The table below lists the minimum direct gaps of 13 crystals that contain fluorine, calculated with LDA (VWN) in FLEUR MaX-R8.1. All structures were first relaxed with PBE and then used unchanged in the calculations. The calculations do not produce the mean atomic mass, which is determined by the formula of each crystal.

| crystal | structure | minimum direct gap (eV) | mean atomic mass (u) |
|---|---|---|---|
| ScF3 | ReO3 type | 6.5 | 25.49 |
| MgF2 | rutile | 6.5 | 20.77 |
| Ca3MgF8 | Cmmm | 6.2 | 24.71 |
| Sr3PbF8 | Pm-3m | 5.5 | 51.84 |
| CaLiInF6 | P-31c | 5.3 | 30.65 |
| Ca3ZnF8 | Cmmm | 4.9 | 28.13 |
| MgPb2F6 | P-3m1 | 4.6 | 61.41 |
| KCdF3 | cubic perovskite | 4.2 | 41.70 |
| RbCdF3 | cubic perovskite | 4.1 | 50.97 |
| CsCdF3 | cubic perovskite | 3.9 | 60.46 |
| InF3 | ReO3 type | 3.8 | 42.95 |
| Mg3PbF8 | Cmmm | 3.8 | 36.01 |
| Cs2CdHgF6 | Fm-3m | 1.5 | 69.28 |

The mean atomic mass and the minimum direct gap broadly move in opposite directions: crystals with a higher mean atomic mass mostly show a smaller minimum direct gap. MgPb2F6 and Mg3PbF8 go against this tendency. MgPb2F6 has the higher mean atomic mass (61.41 u against 36.01 u), yet its minimum direct gap is larger (4.6 eV against 3.8 eV). The comparison of Sr3PbF8 with KCdF3 also runs counter to the trend. With 51.84 u, Sr3PbF8 has the higher mean atomic mass (the value for KCdF3 is 41.70 u), but its minimum direct gap of 5.5 eV is larger than the 4.2 eV obtained for KCdF3. The minimum direct gap decreases at each step along KCdF3 4.2 eV, RbCdF3 4.1 eV, CsCdF3 3.9 eV, in which a single element is replaced by the next one down its group.